Results for crystals of space group Pmm2 that contain carbon: volume per atom, maximum zone-centre phonon frequency without LO shift and minimum optical phonon frequency

The table lists the volume per atom, maximum zone-centre phonon frequency without LO shift and minimum optical phonon frequency of 9 crystals of space group Pmm2 that contain carbon, which we calculate with PET-MAD-S 1.6 in UPET.

```
crystal   volume per atom (Å³)  max. phonon at Γ, no LO shift (cm⁻¹)  min. optical phonon at Γ (cm⁻¹)
VWC2                      9.86                                 618.9                              227
Sn5C3                    19.55                                 592.3                               59
VSnPbC                   23.07                                 668.0                              −52
NbW3C2N2                 10.53                                 647.2                              142
SiC                      10.56                                 947.1                              204
NbMoCN                   10.77                                 664.4                              187
NbV3C2N2                  9.45                                 736.3                              229
TaSiSnC                  16.82                                 827.2                               73
NbWSiC                   13.61                                 613.6                              144
```

The volume per atom ranges from 9.45 Å³ for NbV3C2N2 to 23.07 Å³ for VSnPbC. The minimum optical phonon frequency tends to fall as the volume per atom rises: where the volume per atom is larger, the minimum optical phonon frequency is mostly lower. NbMoCN and NbW3C2N2 go against this tendency. The volume per atom of NbMoCN is larger (10.77 Å³ against 10.53 Å³), yet its minimum optical phonon frequency is higher (187 cm⁻¹ against 142 cm⁻¹). In the phonon table, a negative frequency marks an imaginary mode. Such a mode shows that the structure is not stable in this form.